Calculated longitudinal speed of sound, formation energy and elastic constant C11 of crystals of two elements

Here we look at 9 crystals of two elements. For each one, MACE-MPA-0 calculations in MACE gave the longitudinal speed of sound, formation energy and elastic constant C11 shown in the table.

```
crystal   structure  longitudinal speed of sound (km/s)  formation energy (eV/atom)  C11 (GPa)
Au3Pd    Cu3Au type                               3.332                       -0.08     168.45
PtSn2      fluorite                               3.364                       -0.47     132.09
Sn3P4         P-43m                               4.080                        0.06      67.10
SnP2           Pa-3                               4.745                       -0.01     112.91
Mn3Si      P6_3/mmc                               5.197                       -0.30     200.34
NiS       NiAs type                               5.556                       -0.27     168.60
GaN        wurtzite                               6.994                       -0.54     309.83
RuO2           Pa-3                               7.725                       -1.06     448.57
GeO2       P4_2/mnm                               7.955                       -1.78     275.26
```

Compare the longitudinal speed of sound and elastic constant C11 columns: a higher longitudinal speed of sound tends to go with a higher elastic constant C11. Au3Pd and Sn3P4 break the rule: Sn3P4 has a higher longitudinal speed of sound (4.080 km/s against 3.332 km/s) and still a lower elastic constant C11 (67.10 GPa against 168.45 GPa).

Take the 3 crystals that contain tin. Their mean longitudinal speed of sound is 4.063 km/s, against 6.127 km/s for the others. Start with the extremes: the longitudinal speed of sound is highest for GeO2, at 7.955 km/s, and lowest for Au3Pd, at 3.332 km/s.